Properties of crystals that contain tellurium: maximum atomic spin moment and degree of spin polarisation near the Fermi level

Using GPAW, the maximum atomic spin moment and degree of spin polarisation near the Fermi level of 7 crystals that contain tellurium were calculated with rSCAN. The results are tabulated below. All structures had previously been relaxed using rev-vdW-DF2. The mean atomic mass is not a calculated result. It follows directly from the chemical formula.

\begin{tabular}{lrrrr}
\hline
crystal & structure & max. spin moment of an atom (μB) & mean atomic mass (u) & degree of spin polarisation (\%) \\
\hline
ReWTe4 & P-6m2 & 0.9 & 146.7 & 81.95 \\
ReMoTe4 & P-6m2 & 0.9 & 132.1 & 80.49 \\
ReSnTe2S2 & P-6m2 & 0.7 & 104.0 & 29.36 \\
V2Ge2Te5 & P-3m1 & 2.1 & 98.3 & 92.67 \\
FeTe & NiAs type & 2.4 & 91.7 & 42.52 \\
FeTe & P4/nmm & 2.6 & 91.7 & 29.78 \\
FeTe & rock salt & 3.0 & 91.7 & 79.90 \\
\hline
\end{tabular}

FeTe (rock salt) shows the largest maximum atomic spin moment of the table and ReSnTe2S2 the smallest. In general, the maximum atomic spin moment is smaller where the mean atomic mass is higher. Not all crystals follow this pattern. For ReWTe4, the mean atomic mass is 146.7 u and thus higher than the 104.0 u of ReSnTe2S2, while the maximum atomic spin moment of ReWTe4 (0.9 μB) is larger than that of ReSnTe2S2 (0.7 μB). Averaged over the 3 crystals that contain rhenium, the maximum atomic spin moment is 0.8 μB. The remaining crystals average 2.5 μB.